# Computed effective electron mass and band gap of crystals of four elements

For each of 8 crystals of four elements, the table gives the effective electron mass and band gap as calculated with vdW-DF-C09 in SIESTA 5.4.2. Before these calculations, I relaxed the crystal structures with PBEsol.

\begin{tabular}{lrrr}
\hline
crystal & structure & electron mass (mₑ) & band gap (eV) \\
\hline
ScAlInN3 & C2/c & 0.6 & 1.95 \\
Si4GeSnN8 & P1 & 0.4 & 2.92 \\
AlCoBi2O6 & R3 & 0.9 & 0.66 \\
Li3AgH8N4 & I-4 & 0.5 & 1.84 \\
Cs3RbBa4I12 & Pm & 0.7 & 3.96 \\
Ta2ZnCd3N6 & C2/m & 0.6 & 0.94 \\
KLi3H8N4 & I-4 & 0.6 & 2.26 \\
ScAlInN3 & C2/m & 0.2 & 1.93 \\
\hline
\end{tabular}

Knowing the effective electron mass of a crystal in this set says little about its band gap.